**Calculated formation energy and static permittivity of crystals of three elements**

Listed below are 13 crystals of three elements and their formation energy and static permittivity, each computed in Quantum ESPRESSO 7.5 with PBEsol.

| crystal | formation energy (eV/atom) | static relative permittivity |
|---|---|---|
| HfZnN2 (R-3m) | −1.03 | 68.91 |
| Na4H3Cl (Pm-3m) | −0.56 | 26.21 |
| Ca2HN (P-3m1) | −0.83 | 17.40 |
| Sr3SbCl3 (Pm-3m) | −1.97 | 16.01 |
| CaBe2N2 (P-3m1) | −1.16 | 14.44 |
| Al2AsP (P-4m2) | −0.50 | 11.05 |
| Si3Ge3N8 (R3) | −0.65 | 10.59 |
| Sr3PCl3 (Pm-3m) | −2.09 | 10.09 |
| BaHF (half-Heusler) | −2.21 | 9.24 |
| SrCdF4 (P4/nmm) | −3.09 | 8.42 |
| MgZn2O3 (R3) | −1.88 | 8.28 |
| HfSi2O6 (C2) | −3.02 | 4.95 |
| SiGeO4 (C222_1) | −2.26 | 4.87 |

The lowest static permittivity was calculated for SiGeO4, 4.87, whereas HfZnN2 reaches the highest static permittivity in the set, 68.91. When the crystals are compared in pairs, the one with the higher static permittivity usually also has the higher formation energy.

A counterexample is HfZnN2, whose static permittivity (68.91) is higher than that of Al2AsP (11.05) but whose formation energy (−1.03 eV/atom) is lower than the value for Al2AsP (−0.50 eV/atom). The mean static permittivity is 27.83 among the 4 crystals that contain nitrogen and 11.01 among those that do not.